# Calculated density and mean nearest-neighbour distance of crystals that contain selenium

For 10 crystals that contain selenium, the density and mean nearest-neighbour distance were calculated with SevenNet-l3i5+D3(BJ), using SevenNet, and the results are collected in the following table. The mean atomic mass given in the table is not a result of the calculations but follows directly from the formula.

```
crystal    structure  mean atomic mass (u)  density (g/cm³)  mean nearest-neighbour distance (Å)
GeSeS             Pc                    61             4.11                               2.2956
Ga8Se5S3          Cm                    66             4.66                               2.3967
Zn4Se3S          R3m                    66             5.02                               2.4051
Mo2SeS3         P3m1                    61             5.66                               2.4255
PtSn2Se5S         Cm                    95             6.82                               2.5348
Al2TeSe          R3m                    65             3.79                               2.5558
SnSe2         C222_1                    92             4.48                               2.5635
Sb2Se3          C2/m                    96             6.13                               2.6757
Bi2SeS2           Pm                   112             7.12                               2.7940
Sb4Te3Se3         Cm                   111             6.39                               2.9170
```

In general, the mean atomic mass increases with the mean nearest-neighbour distance, although the correspondence is not strict. Mo2SeS3 departs from this tendency. Its mean nearest-neighbour distance is larger than that of Ga8Se5S3 (2.4255 Å against 2.3967 Å), yet its mean atomic mass is lower (61 u against 66 u). Al2TeSe and SnSe2 have nearly the same mean nearest-neighbour distance, 2.5558 Å and 2.5635 Å, yet clearly different values of mean atomic mass, 65 u and 92 u. Sb4Te3Se3 stands at the upper end of the range, with a mean nearest-neighbour distance of 2.9170 Å, and GeSeS at the lower end, with 2.2956 Å.